## Computed values of Poisson's ratio, elastic constant C12 and mean nearest-neighbour distance for crystals of two elements

The table below lists the Poisson's ratio, elastic constant C12 and mean nearest-neighbour distance of 11 crystals of two elements, all of which were calculated with PBE+D3(BJ) in VASP.

| crystal | structure | Poisson's ratio | C12 (GPa) | mean nearest-neighbour distance (Å) |
|---|---|---|---|---|
| CsCl | CsCl type | 0.2572 | 8 | 3.58 |
| BiTe | P-3m1 | 0.2480 | 19 | 3.10 |
| InTe | P6_3/mmc | 0.2648 | 16 | 2.82 |
| CdTe | zinc blende | 0.3595 | 35 | 2.82 |
| SnSe2 | CdI2 type | 0.2600 | 28 | 2.73 |
| HfSe2 | P6_3mc | 0.2455 | 25 | 2.67 |
| GaSb | zinc blende | 0.2512 | 36 | 2.66 |
| VBr2 | CdI2 type | 0.2640 | 20 | 2.62 |
| InP | wurtzite | 0.2939 | 48 | 2.55 |
| HfO2 | P6_3mc | 0.2144 | 94 | 2.10 |
| ZnO | zinc blende | 0.3725 | 124 | 1.99 |

Of all the crystals in the table, CsCl has the largest mean nearest-neighbour distance at 3.58 Å, while ZnO has the smallest mean nearest-neighbour distance at 1.99 Å. In most cases, the crystals with a larger mean nearest-neighbour distance are the ones whose elastic constant C12 is lower, so the two properties tend to change in opposite directions. One exception can be seen when comparing CdTe with VBr2. Although CdTe has the larger mean nearest-neighbour distance (2.82 Å against 2.62 Å), its elastic constant C12 of 35 GPa is higher than that of VBr2, which is 20 GPa.